**Table of elastic constant C12, elastic constant C44 and Young's modulus for crystals that contain lead**

The 8 crystals that contain lead in the table are listed with their elastic constant C12, elastic constant C44 and Young's modulus. These were obtained from calculations with SevenNet-l3i5+D3(BJ) in SevenNet 0.13.0.

| crystal | C12 (GPa) | C44 (GPa) | Young's modulus (GPa) |
|---|---|---|---|
| TiZn2PbO6 (R3) | 144 | 49.94 | 152.6 |
| Pb2I3Br (P3m1) | 11 | 4.62 | 14.1 |
| CaPb2I6 (P3m1) | 10 | 4.47 | 14.7 |
| ZnPb2I6 (P3m1) | 21 | 4.20 | 10.5 |
| CdPb2I6 (P3m1) | 13 | 4.07 | 14.3 |
| TiPbBr6 (P312) | 13 | 2.71 | 10.2 |
| SnPbBr6 (P312) | 11 | 2.24 | 8.5 |
| GePbBr6 (P312) | 12 | 2.19 | 8.3 |

The highest elastic constant C44 belongs to TiZn2PbO6 (49.94 GPa), the lowest elastic constant C44 to GePbBr6 (2.19 GPa). The elastic constant C44 and the Young's modulus tend to rise together. Compare Pb2I3Br with CaPb2I6: the elastic constant C44 is 4.62 GPa and 4.47 GPa, so Pb2I3Br has the higher elastic constant C44. The Young's modulus of Pb2I3Br (14.1 GPa) is nevertheless lower than that of CaPb2I6 (14.7 GPa).